**Calculated densities of states near the Fermi level of crystals that contain hafnium**

For 9 crystals that contain hafnium, the densities of states near the Fermi level given below were calculated with PBE using Quantum ESPRESSO. The crystal structures were relaxed beforehand with PBEsol. The column for mean atomic mass reflects the formula alone, not the calculations.

<table>
<tr><th>crystal</th><th>structure</th><th>DOS within 0.2 eV of the Fermi level (states/eV per atom)</th><th>mean atomic mass (u)</th></tr>
<tr><td>Sr2HfNbO6</td><td>P4/mmm</td><td>0.234</td><td>54.3</td></tr>
<tr><td>Sr2HfNbO6</td><td>I4/m</td><td>0.247</td><td>54.3</td></tr>
<tr><td>Hf2NbCN2</td><td>Immm</td><td>0.309</td><td>81.7</td></tr>
<tr><td>HfNiSi4</td><td>R-3m</td><td>0.326</td><td>58.3</td></tr>
<tr><td>Hf4Al2CN</td><td>P-3m1</td><td>0.332</td><td>99.2</td></tr>
<tr><td>Zr2HfNb2N5</td><td>I4mm</td><td>0.347</td><td>61.7</td></tr>
<tr><td>HfPtRuSi2</td><td>I-4m2</td><td>0.351</td><td>106.2</td></tr>
<tr><td>HfNi2Si2</td><td>I4/mmm</td><td>0.510</td><td>70.4</td></tr>
<tr><td>HfTa3</td><td>Cmmm</td><td>1.475</td><td>180.3</td></tr>
</table>

The highest density of states near the Fermi level, 1.475 states/eV per atom, belongs to HfTa3, the lowest, 0.234 states/eV per atom, to Sr2HfNbO6 (P4/mmm). A higher mean atomic mass tends to go with a higher density of states near the Fermi level. Although the mean atomic mass of Hf2NbCN2 is higher than that of Zr2HfNb2N5 (81.7 u against 61.7 u), its density of states near the Fermi level is lower (0.309 states/eV per atom against 0.347 states/eV per atom).